**Crystals that contain cadmium, mean nearest-neighbour distance and Debye temperature**

I calculated the mean nearest-neighbour distance and Debye temperature of 12 crystals that contain cadmium with SevenNet-0 in SevenNet 0.13.0, and the table below lists the results.

| crystal | mean nearest-neighbour distance (Å) | elastic Debye temperature (K) |
|---|---|---|
| CaZn6CdS8 (P-42m) | 2.412 | 281.13 |
| Ba3V2CdO9 (P-3m1) | 2.102 | 379.03 |
| Cd2Fe6CN (P4/mmm) | 2.087 | 401.68 |
| CdPbSeS (R3m) | 2.869 | 176.14 |
| MgAl2Ga2CdO8 (Imm2) | 1.973 | 527.90 |
| MgZn6CdS8 (P-42m) | 2.387 | 318.99 |
| MgCd4HgS6 (Cm) | 2.542 | 204.54 |
| CdSnO3 (R3c) | 2.114 | 420.92 |
| ZnCd2O3 (P-6m2) | 2.205 | 270.92 |
| Th8Cd3Cu (P422) | 3.105 | 114.52 |
| MgCd2NiO4 (P3m1) | 2.058 | 272.74 |
| TaVCdO6 (Cm) | 1.875 | 355.77 |

The mean nearest-neighbour distance ranges from 1.875 Å for TaVCdO6 to 3.105 Å for Th8Cd3Cu. On the whole, the mean nearest-neighbour distance is smaller where the Debye temperature is higher. Compare CdSnO3 with MgCd2NiO4: the first has the higher Debye temperature (420.92 K against 272.74 K) and still the larger mean nearest-neighbour distance (2.114 Å against 2.058 Å). CaZn6CdS8 and ZnCd2O3 are another exception: CaZn6CdS8 has the higher Debye temperature (281.13 K against 270.92 K), yet its mean nearest-neighbour distance is larger (2.412 Å against 2.205 Å).

Calculations like these do not show whether all of these crystals can be made, and some of them exist only on paper.